For this comparison I took 12 crystals that contain indium and calculated their formation energy, longitudinal speed of sound and shear modulus with PBEsol, using VASP 6.6.1.

```
crystal        structure  formation energy (eV/atom)  longitudinal speed of sound (km/s)  shear modulus (GPa)
Sc3InN4             Cmmm                     -1.4969                               8.388                136.6
Y3InO              Pm-3m                     -1.5497                               5.053                 53.0
ScInCu2O4          P-3m1                     -1.8096                               5.955                 41.6
GaInP2             P-4m2                     -0.2812                               5.334                 40.5
GaInP2              P3m1                     -0.2609                               5.278                 39.4
Ga2InAs3           I-4m2                     -0.2549                               4.511                 35.2
Al3In2As4P          Imm2                     -0.3383                               5.103                 34.6
InPtSn      half-Heusler                     -0.5151                               3.731                 33.3
AlIn5As3P3          P3m1                     -0.2269                               4.625                 31.4
YInAu2           Heusler                     -0.7407                               3.414                 26.6
InTe                Pnnm                     -0.2696                               3.402                 23.4
GaInCdSe4            I-4                     -0.5634                               3.259                 18.5
```

Crystals with a higher longitudinal speed of sound mostly turn out to have a higher shear modulus as well. The rule does not hold for GaInP2 (P-4m2) compared with Y3InO. Its longitudinal speed of sound is higher (5.334 km/s versus 5.053 km/s), but its shear modulus is lower (40.5 GPa versus 53.0 GPa).